# Calculated minimum direct gap and mean nearest-neighbour distance of crystals that contain oxygen

Using VASP at the optB88-vdW+U level, we obtain the minimum direct gap and mean nearest-neighbour distance of 7 crystals that contain oxygen, listed in the table.

| crystal | structure | minimum direct gap (eV) | mean nearest-neighbour distance (Å) |
|---|---|---|---|
| Ba2TiPbO6 | P4mm | 1.1 | 2.18 |
| MgO | zinc blende | 3.7 | 1.98 |
| Ba2HfPbO6 | P4/mmm | 1.3 | 2.28 |
| PbTiO3 | cubic perovskite | 2.3 | 2.15 |
| MgGaInO4 | Imma | 2.2 | 2.03 |
| InGaZnO4 | Imma | 1.8 | 2.01 |
| Cu2O | Pn-3m | 0.8 | 1.85 |

MgO gives the largest minimum direct gap, 3.7 eV. At the other end, Cu2O gives 0.8 eV. For these crystals, knowing the minimum direct gap tells us little about the mean nearest-neighbour distance.